The table below collects the density of states near the Fermi level, formation energy and mean nearest-neighbour distance for 12 crystals that contain tantalum, computed with PBE in the unnamed plane-wave code. The mean atomic mass column isn't a calculated result, since it simply follows from the formula.

```
crystal,structure,mean atomic mass (u),DOS within 0.2 eV of the Fermi level (states/eV per atom),formation energy (eV/atom),mean nearest-neighbour distance (Å)
HfTaC2,R-3m,96,0.3,-0.8637,2.26
TaAl2Ni,I4/mmm,73,0.7,-0.0620,2.69
ZrTaN2,P-6m2,75,0.4,-1.3608,2.23
TaWO4,Cmmm,71,0.5,-2.1710,2.01
TiTaN,P4/nmm,81,1.0,-0.7604,2.22
TaNbWSi6,P2,70,0.3,-0.4373,2.56
TaNb4N5,R-3m,62,0.5,-0.9368,2.20
Ta3Se4,C2/m,123,0.5,-0.6411,2.61
Ba2TaBiO6,P4/mmm,76,0.1,-2.3684,2.27
Zr3Ta3Sb2,Pmm2,133,1.2,-0.1927,2.76
TaNbC2,P4/mmm,74,0.3,-0.6354,2.24
TaCo3Ir3Mo,Pm,129,0.7,-0.3282,2.60
```

Broadly, crystals with a higher formation energy also have a larger mean nearest-neighbour distance, though not every pair follows this. Not every pair fits. With −0.7604 eV/atom, TiTaN has a higher formation energy than Ba2TaBiO6 (−2.3684 eV/atom), and still its mean nearest-neighbour distance of 2.22 Å is smaller than that of Ba2TaBiO6, 2.27 Å.